### Computed values of band gap and mean nearest-neighbour distance for sheets that contain selenium

In the following table I have gathered the band gap and mean nearest-neighbour distance of 11 sheets that contain selenium, which were obtained from PBE calculations carried out in the unnamed code.

| crystal | band gap (eV) | mean nearest-neighbour distance (Å) |
|---|---|---|
| Sn2SeS | 1.193 | 2.659 |
| Ge2Sn2Te3Se | 0.893 | 2.738 |
| TiSnTeSeS2 | 0.000 | 2.541 |
| Sc4TeSeS4 | 0.639 | 2.544 |
| Bi4Te3Se2S | 0.863 | 2.994 |
| Ti2PtSe3S3 | 0.150 | 2.461 |
| Ga4Te3Se2S | 0.178 | 2.497 |
| GeTeSe | 0.000 | 2.674 |
| Ga4TeSeS2 | 1.433 | 2.425 |
| Ga4Te2SeS | 1.338 | 2.493 |
| HfSn3SeS7 | 0.694 | 2.578 |

At 2.994 Å, the mean nearest-neighbour distance of Bi4Te3Se2S is the largest in the table, whereas Ga4TeSeS2 has the smallest mean nearest-neighbour distance, with 2.425 Å. For these crystals, the band gap and the mean nearest-neighbour distance vary without any clear connection to each other.